Calculations with PBEsol in the unnamed code give the minimum optical phonon frequency and formation energy of the 9 crystals of space group I4/mmm that contain oxygen listed below.

```
crystal	min. optical phonon at Γ (cm⁻¹)	formation energy (eV/atom)
Ge2SnO3	-531	-0.85
In2Pb3O6	-144	-1.15
Au2Pb3O5F2	-129	-0.79
Sr2Ti2Sb2OF2	78	-2.29
Ca4As2O	104	-1.76
In2Ge3O6	-184	-0.92
In2Sn3O6	-161	-1.08
Ba2Zn3As2O2	53	-1.32
Na2La2Sn3O10	-96	-2.18
```

Of all entries, Ca4As2O shows the highest minimum optical phonon frequency and Ge2SnO3 the lowest minimum optical phonon frequency. There is a tendency for the minimum optical phonon frequency to be lower in crystals whose formation energy is higher. The tendency does not hold for Au2Pb3O5F2 and In2Ge3O6. The formation energy of Au2Pb3O5F2 is higher (-0.79 eV/atom against -0.92 eV/atom), but its minimum optical phonon frequency is higher (-129 cm⁻¹ against -184 cm⁻¹). Phonon frequencies below zero in the table are imaginary frequencies. Their presence means the structure cannot be stable in this form.